Table of volume per atom, density and formation energy for crystals that contain selenium

For 14 crystals that contain selenium the calculated volume per atom, density and formation energy are given below. The calculations used PET-OMAD-S+D3(BJ) and were run in UPET 0.3.1.

| crystal | structure | volume per atom (Å³) | density (g/cm³) | formation energy (eV/atom) |
|---|---|---|---|---|
| Cd2SeS | R3m | 25.6 | 5.449 | -0.5655 |
| Zn3SeS2 | Imm2 | 19.6 | 4.787 | -0.7787 |
| Mo2Se3S | P-3m1 | 18.0 | 7.072 | -0.7932 |
| W2Se3S | P-3m1 | 18.2 | 9.656 | -0.6794 |
| WMoSe2S2 | Cm | 17.6 | 7.875 | -0.8516 |
| Mo4TeSe3S4 | P3m1 | 17.9 | 6.772 | -0.8166 |
| MgSe | wurtzite | 25.3 | 3.390 | -1.1784 |
| Mg3CdSe3S | R3m | 24.9 | 3.791 | -1.0668 |
| W2Se3S | P-6m2 | 18.2 | 9.668 | -0.6818 |
| Sb4SeS5 | Cm | 22.8 | 5.300 | -0.3494 |
| WMoSe4 | Pmmn | 18.8 | 8.792 | -0.6384 |
| W2SeS3 | Pmc2_1 | 17.1 | 8.761 | -0.9128 |
| Zn4PbSe5 | R3m | 24.0 | 5.984 | -0.4913 |
| Zn5Te2Se2S | Imm2 | 23.1 | 5.559 | -0.5090 |

Broadly, a higher density comes with a smaller volume per atom in this table, although the pattern is not strict. WMoSe4 and Mo4TeSe3S4 go against this tendency. WMoSe4 has the higher density (8.792 g/cm³ against 6.772 g/cm³), yet its volume per atom is larger (18.8 Å³ against 17.9 Å³). Although the atoms of WMoSe4 take up more room than those of Mo4TeSe3S4, WMoSe4 has the higher density. This comes entirely from the mean atomic mass, which is 99.28 u for WMoSe4 and 73.05 u for Mo4TeSe3S4. Density is that mass divided by the volume per atom, so the heavier atoms more than make up for the extra volume. Of all entries, W2Se3S (P-6m2) shows the highest density (9.668 g/cm³) and MgSe the lowest (3.390 g/cm³). The 5 crystals that contain tungsten have a mean density of 8.950 g/cm³, the others one of 5.345 g/cm³.